Results for crystals of three elements: maximum zone-centre phonon frequency without LO shift and density

For 14 crystals of three elements, the maximum zone-centre phonon frequency without LO shift and density were calculated with MACE-MPA-0+D3(BJ) in MACE 0.3.16. The results are given below.

| crystal | structure | max. phonon at Γ, no LO shift (cm⁻¹) | density (g/cm³) |
|---|---|---|---|
| LaLuO3 | P2_1/m | 541.28 | 8.42 |
| Bi4Te3Se3 | Pm | 173.97 | 7.89 |
| Ba3Lu2O6 | I4/mmm | 548.46 | 7.19 |
| ZnHgS2 | P6_3mc | 323.49 | 6.07 |
| NbGaC2 | P6_3mc | 485.98 | 5.85 |
| AgH2N | P4_2/ncm | 3283.44 | 5.39 |
| NbAg3Se4 | P-43m | 256.56 | 5.28 |
| Y2ZrO5 | C2/c | 665.52 | 4.99 |
| MgGe3O7 | C2 | 856.59 | 4.72 |
| Zn5PbS6 | P3m1 | 341.92 | 4.72 |
| GaInS2 | R3m | 321.72 | 4.25 |
| Al5Ga2As7 | C2 | 346.39 | 4.15 |
| MgSiO3 | C2/m | 973.29 | 3.62 |
| Ca4TeSe3 | Cm | 210.37 | 2.93 |

Across the table, AgH2N is at the top end of the maximum zone-centre phonon frequency without LO shift range with 3283.44 cm⁻¹, and Bi4Te3Se3 is at the bottom end with 173.97 cm⁻¹. Sorting by maximum zone-centre phonon frequency without LO shift does not produce any recognizable order in the density.